GPAW calculations with HSE06@PBE gave the electron affinity and minimum direct gap of the 18 films with (11-20) faces that contain tellurium set out in the table. These runs used structures relaxed previously with PBE.

| crystal | crystal structure | film | electron affinity (eV) | minimum direct gap (eV) |
|---|---|---|---|---|
| AgSbTeSe(11-20) | P3m1 | 6.4 Å | 4.318 | 0.96 |
| Cd2TeSe(11-20) | R3m | 9.1 Å | 4.026 | 1.95 |
| Cd3TeSe2(11-20) | P3m1 | 6.7 Å | 3.933 | 2.10 |
| SnPbTeS(11-20) | R3m | 6.6 Å | 3.908 | 1.07 |
| GeSnTeSe(11-20) | R3m | 8.5 Å | 3.850 | 1.25 |
| CdTe(11-20) | wurtzite | 11.6 Å | 3.769 | 2.03 |
| Al2TeC(11-20) | R3m | 7.3 Å | 3.569 | 1.66 |
| ZnCdTe2(11-20) | R3m | 9.0 Å | 3.543 | 2.20 |
| Zn2TeSe(11-20) | R3m | 6.3 Å | 3.479 | 2.54 |
| Zn2TeS(11-20) | R3m | 6.2 Å | 3.408 | 2.72 |
| Pb2TeS(11-20) | R-3m | 8.9 Å | 3.380 | 1.79 |
| ZnTe(11-20) | wurtzite | 6.5 Å | 3.215 | 2.94 |
| MgZnTe2(11-20) | P3m1 | 8.9 Å | 3.126 | 2.97 |
| Y2Te2O(11-20) | P-6m2 | 6.0 Å | 3.087 | 1.65 |
| Mg2Zn8Te5S5(11-20) | – | 8 Å, Te at the surface | 3.053 | 3.12 |
| MgZnCdTe3(11-20) | P3m1 | 4.5 Å | 3.022 | 3.04 |
| CdPbTeS(11-20) | R3m | 4.3 Å | 2.889 | 2.97 |
| BeTe(11-20) | wurtzite | 8.0 Å | 2.779 | 3.17 |

Electron affinity and minimum direct gap broadly run against each other here: a larger electron affinity usually comes with a smaller minimum direct gap. ZnCdTe2(11-20) goes against this: its electron affinity is larger than that of Y2Te2O(11-20) (3.543 eV against 3.087 eV), yet its minimum direct gap is larger (2.20 eV against 1.65 eV). Cd3TeSe2(11-20) and Al2TeC(11-20) also break the pattern. Although Cd3TeSe2(11-20) has a larger electron affinity than Al2TeC(11-20) (3.933 eV and 3.569 eV respectively), its minimum direct gap is larger: 2.10 eV, compared with 1.66 eV. The 3 crystals that contain magnesium have a mean minimum direct gap of 3.04 eV, against 2.07 eV for the others. MgZnTe2(11-20) and Y2Te2O(11-20) have almost the same electron affinity (3.126 eV and 3.087 eV), yet their values of minimum direct gap differ clearly: 2.97 eV against 1.65 eV. The minimum direct gap is largest for BeTe(11-20) (3.17 eV) and smallest for AgSbTeSe(11-20) (0.96 eV).